# Calculated band gap, mean nearest-neighbour distance and effective electron mass for crystals of space group P-4m2

This entry holds the band gap, mean nearest-neighbour distance and effective electron mass of 7 crystals of space group P-4m2, as calculated with LDA in GPAW 26.7.0.

```
crystal      band gap (eV)  mean nearest-neighbour distance (Å)  electron mass (mₑ)
AlInP2                 1.4                                 2.40                0.34
Al3CuAs2Se2            1.0                                 2.40                0.13
Al3InSb4               1.0                                 2.66                0.15
GaAl3N4                3.2                                 1.89                0.37
BeHgS2                 1.1                                 2.22                0.16
CsMgAgSe2              0.4                                 2.84                0.11
B2SbP                  0.6                                 2.05                0.31
```

In most pairs of crystals, the one with the larger effective electron mass has the smaller mean nearest-neighbour distance. AlInP2 and BeHgS2 go against this tendency. AlInP2 has the larger effective electron mass (0.34 mₑ against 0.16 mₑ), yet its mean nearest-neighbour distance is larger (2.40 Å against 2.22 Å).

Measured band gaps are usually larger than those calculated with LDA.